## Mean nearest-neighbour distance and density of crystals that contain gallium

For 13 crystals that contain gallium, the mean nearest-neighbour distance and density were calculated with MACE-MPA-0 using MACE 0.3.16, and the results are collected in the table below. Of the quantities tabulated, only the mean atomic mass is obtained from the formula rather than calculated.

```json
[
  {"crystal": "ZrGa3 (I4/mmm)", "mean nearest-neighbour distance (Å)": 2.760, "mean atomic mass (u)": 75.10, "density (g/cm³)": 7.2},
  {"crystal": "GaN (zinc blende)", "mean nearest-neighbour distance (Å)": 1.965, "mean atomic mass (u)": 41.87, "density (g/cm³)": 6.0},
  {"crystal": "Ga2TeSe (Ima2)", "mean nearest-neighbour distance (Å)": 2.708, "mean atomic mass (u)": 86.50, "density (g/cm³)": 5.2},
  {"crystal": "Ga6CoIr (Pmn2_1)", "mean nearest-neighbour distance (Å)": 2.389, "mean atomic mass (u)": 83.69, "density (g/cm³)": 8.3},
  {"crystal": "GaIn4As3P2 (Imm2)", "mean nearest-neighbour distance (Å)": 2.587, "mean atomic mass (u)": 81.57, "density (g/cm³)": 5.0},
  {"crystal": "GaCuSe2 (R-3m)", "mean nearest-neighbour distance (Å)": 2.348, "mean atomic mass (u)": 72.80, "density (g/cm³)": 5.2},
  {"crystal": "Ga2In3As5 (R3m)", "mean nearest-neighbour distance (Å)": 2.568, "mean atomic mass (u)": 85.85, "density (g/cm³)": 5.2},
  {"crystal": "Sc2AlGa2N5 (R3m)", "mean nearest-neighbour distance (Å)": 2.146, "mean atomic mass (u)": 32.64, "density (g/cm³)": 5.3},
  {"crystal": "MnGa2S4 (I-4)", "mean nearest-neighbour distance (Å)": 2.325, "mean atomic mass (u)": 46.09, "density (g/cm³)": 3.4},
  {"crystal": "GaInN2 (Pna2_1)", "mean nearest-neighbour distance (Å)": 2.017, "mean atomic mass (u)": 53.14, "density (g/cm³)": 6.4},
  {"crystal": "Ga5SbAs2P2 (Cm)", "mean nearest-neighbour distance (Å)": 2.428, "mean atomic mass (u)": 68.22, "density (g/cm³)": 4.8},
  {"crystal": "AlGa5P2N4 (Cm)", "mean nearest-neighbour distance (Å)": 2.031, "mean atomic mass (u)": 41.13, "density (g/cm³)": 4.8},
  {"crystal": "GaPb (I-4m2)", "mean nearest-neighbour distance (Å)": 2.978, "mean atomic mass (u)": 138.46, "density (g/cm³)": 8.6}
]
```

- Of the crystals listed, GaPb has the largest mean nearest-neighbour distance, at 2.978 Å, and GaN the smallest mean nearest-neighbour distance, at 1.965 Å.
- On balance, a higher mean atomic mass goes with a larger mean nearest-neighbour distance in this set.
- An exception is Ga2In3As5 compared with ZrGa3: although the mean atomic mass of Ga2In3As5 is higher (85.85 u against 75.10 u), its mean nearest-neighbour distance is smaller (2.568 Å against 2.760 Å).
- Likewise, GaN has a higher mean atomic mass than Sc2AlGa2N5 (41.87 u and 32.64 u respectively), whereas its mean nearest-neighbour distance, at 1.965 Å, is smaller than that of Sc2AlGa2N5, at 2.146 Å.